Crystals of space group P3m1 that contain nitrogen: density, mean nearest-neighbour distance and band gap

We report the density, mean nearest-neighbour distance and band gap of 11 crystals of space group P3m1 that contain nitrogen, calculated at the GFN1-xTB level with tblite. Unlike the other columns, the mean atomic mass comes from the formula alone.

\begin{tabular}{lrrrr}
\hline
crystal & density (g/cm³) & mean nearest-neighbour distance (Å) & mean atomic mass (u) & band gap (eV) \\
\hline
AlB3PN3 & 3.183 & 1.7021 & 17 & 0.00 \\
B8P7N & 2.961 & 1.8610 & 20 & 1.91 \\
AlB5N6 & 3.378 & 1.5850 & 14 & 0.83 \\
B8PN7 & 3.364 & 1.6033 & 13 & 5.94 \\
B3AsN2 & 4.475 & 1.6463 & 23 & 0.80 \\
AlB3N4 & 3.311 & 1.5962 & 14 & 1.19 \\
B4AsN3 & 4.293 & 1.6284 & 20 & 0.29 \\
AlB5As2N4 & 3.620 & 1.7505 & 24 & 0.00 \\
GaB5P3N3 & 3.502 & 1.7650 & 22 & 0.00 \\
B5SbN6 & 4.857 & 1.6124 & 22 & 0.00 \\
B4PN3 & 3.290 & 1.6164 & 15 & 1.22 \\
\hline
\end{tabular}

Where the band gap is larger, the mean atomic mass is usually lower. Compared with AlB3PN3, B3AsN2 has a larger band gap (0.80 eV versus 0.00 eV) and yet a higher mean atomic mass (23 u versus 17 u).